The following table gives calculated values for the band gaps of 6 crystals of space group Pm. The calculations were carried out in VASP with r2SCAN+D4. The geometry of each crystal was fixed in advance by a relaxation with PBEsol. Unlike the other columns, the mean atomic mass does not come from the calculations but from the formula of each crystal.

```
crystal      band gap (eV)  mean atomic mass (u)
Al3Ga2B3N8            4.03                    23
Al3GaInB3N8           2.75                    26
NaAgH2O2              0.00                    27
NaAuH2O2              0.00                    42
Al2Ga2AsP3            1.53                    45
Ga4BiSb3              0.00                   107
```

When we compare mean atomic mass and band gap, we find that they tend to move in opposite directions: a higher mean atomic mass mostly goes with a smaller band gap. Not every crystal fits this picture. For Al2Ga2AsP3 the mean atomic mass is 45 u, which is higher than the 27 u of NaAgH2O2, but for NaAgH2O2 the band gap is 0.00 eV, and that of Al2Ga2AsP3, 1.53 eV, is larger. The 3 crystals that contain aluminium have a mean band gap of 2.77 eV, while the others have a mean of 0.00 eV.